The table lists the density, minimum direct gap and volume per atom of 9 crystals that contain zinc, calculated with optB88-vdW in CP2K. The mean atomic mass does not come from the calculations. It follows from the formula.

```
crystal     structure  mean atomic mass (u)  density (g/cm³)  minimum direct gap (eV)  volume per atom (Å³)
ZnF2           rutile                  34.5              4.7                      3.5                  12.0
TiZnF6            R-3                  28.4              3.8                      4.2                  12.5
ZnCd2C3N6        C2/m                  34.2              4.5                      2.4                  12.7
ZnHgSn2O6          R3                  59.9              7.7                      0.6                  12.9
Ca5ZnO6         P-6m2                  30.1              3.1                      2.4                  15.9
ZnCu2SiSe4        I-4                  67.1              5.0                      0.4                  22.1
Zn3Cd3Se5S       P3m1                  80.0              5.1                      0.6                  26.2
ZnCdSeS         P-6m2                  72.2              4.4                      1.0                  27.0
ZnBiAsSe          R3m                 107.1              5.8                      0.6                  30.8
```

In most pairs of crystals, the one with the higher mean atomic mass has the smaller minimum direct gap. Zn3Cd3Se5S breaks the pattern relative to ZnCu2SiSe4. Its mean atomic mass is higher (80.0 u against 67.1 u), and still its minimum direct gap is larger (0.6 eV against 0.4 eV). Of all entries, TiZnF6 reaches the largest minimum direct gap (4.2 eV), while ZnCu2SiSe4 stays at the smallest (0.4 eV).